The table lists the maximum gap near the Fermi level, maximum atomic spin moment and distance to the site's neighbours of 7 zinc-doped crystals. All values were calculated with PBEsol in VASP 6.6.1.

| crystal | crystal structure | defect | max. gap near the Fermi level (eV) | max. spin moment of an atom (μB) | mean distance to neighbours (Å) |
|---|---|---|---|---|---|
| Al2CdS4 | I-4 | Zn-doped, cell of 35 atoms | 2.63 | 0.091 | 2.314 |
| ScAl3O6 | R3 | Zn-doped, cell of 40 atoms | 5.01 | 0.098 | 2.098 |
| ScAlO3 | R32 | Zn-doped, cell of 40 atoms | 4.22 | 0.098 | 2.097 |
| LuAlGa2O6 | R3 | Zn-doped, cell of 40 atoms | 2.97 | 0.098 | 2.059 |
| LiMgVO4 | Cmcm | Zn-doped, cell of 28 atoms | 2.99 | 0.569 | 1.982 |
| ScGa2InO6 | P-3m1 | Zn-doped, cell of 30 atoms | 1.97 | 0.195 | 1.981 |
| AlGaO3 | – | Zn-doped, sheet, cell of 35 atoms | 2.19 | 0.113 | 1.933 |

At 2.314 Å, the distance to the site's neighbours of Zn-doped Al2CdS4 is the largest in the set. At 1.933 Å, that of Zn-doped AlGaO3 is the smallest. The data show a tendency for the distance to the site's neighbours and the maximum atomic spin moment to move in opposite directions. A crystal with a larger distance to the site's neighbours mostly has a smaller maximum atomic spin moment. A counterexample is found in Zn-doped LiMgVO4 and Zn-doped AlGaO3. With 1.982 Å against 1.933 Å, Zn-doped LiMgVO4 has the larger distance to the site's neighbours. With 0.569 μB against 0.113 μB, its maximum atomic spin moment is still larger than that of Zn-doped AlGaO3. The 3 crystals that contain gallium have a mean distance to the site's neighbours of 1.991 Å. The remaining crystals average 2.123 Å. A similar distance to the site's neighbours does not imply a similar maximum atomic spin moment. Zn-doped LiMgVO4 and Zn-doped ScGa2InO6 have distances to the site's neighbours of 1.982 Å and 1.981 Å but maximum atomic spin moments of 0.569 μB and 0.195 μB.